The table below lists the density, formation energy and volume per atom of 8 crystals that contain copper, as calculated with PBE in VASP 6.6.1. The column of mean atomic masses is derived from the formulas and not from the calculations.

| crystal | structure | density (g/cm³) | mean atomic mass (u) | formation energy (eV/atom) | volume per atom (Å³) |
|---|---|---|---|---|---|
| In2Cu2Au3SnBi | P3m1 | 10.2 | 142 | -0.035 | 23.0 |
| TiTaCu2 | Heusler | 9.9 | 89 | 0.093 | 14.9 |
| Cu2AgRu | P3m1 | 9.9 | 84 | 0.277 | 14.0 |
| CsCuAuCl3 | Ama2 | 4.4 | 83 | -0.866 | 31.6 |
| Zn2InCuSe4 | I-42m | 5.3 | 78 | -0.569 | 24.5 |
| CuBiSCl2 | Cmcm | 5.5 | 75 | -0.593 | 22.7 |
| NiCuSe2 | P3m1 | 5.9 | 70 | -0.140 | 19.9 |
| MgCu2O4 | I4_1/a | 5.1 | 31 | -1.103 | 10.0 |

A general tendency may be observed here: the higher the density, the higher, as a rule, the formation energy. The tendency does not hold in every case. Compare In2Cu2Au3SnBi and Cu2AgRu: the former has the higher density (10.2 g/cm³ against 9.9 g/cm³), but its formation energy is lower (-0.035 eV/atom against 0.277 eV/atom). Among these crystals, Cu2AgRu has the highest formation energy and MgCu2O4 the lowest.